### Crystals of space group Cmc2_1 that contain phosphorus compared by lattice parameter c and minimum direct gap

Values for lattice parameter c and minimum direct gap of 6 crystals of space group Cmc2_1 that contain phosphorus come from PBEsol calculations run in Quantum ESPRESSO 7.5.

| crystal | c (Å) | minimum direct gap (eV) |
|---|---|---|
| Mg2PN3 | 4.7155 | 4.332 |
| BaSrCdP2 | 7.4157 | 0.876 |
| BaSrZnP2 | 7.3856 | 0.742 |
| BaSrHgP2 | 7.3995 | 0.400 |
| Al3Sb2P | 6.8544 | 1.326 |
| Si2P2O | 5.7997 | 1.463 |

The lattice parameter c and the minimum direct gap tend to move in opposite directions: larger lattice parameter c, smaller minimum direct gap. BaSrCdP2 and BaSrZnP2 go against this: BaSrCdP2 has the larger lattice parameter c (7.4157 Å vs 7.3856 Å), yet its minimum direct gap is larger (0.876 eV vs 0.742 eV). Down the group, the lattice parameter c is not monotonic (BaSrZnP2 7.3856 Å, BaSrCdP2 7.4157 Å, BaSrHgP2 7.3995 Å).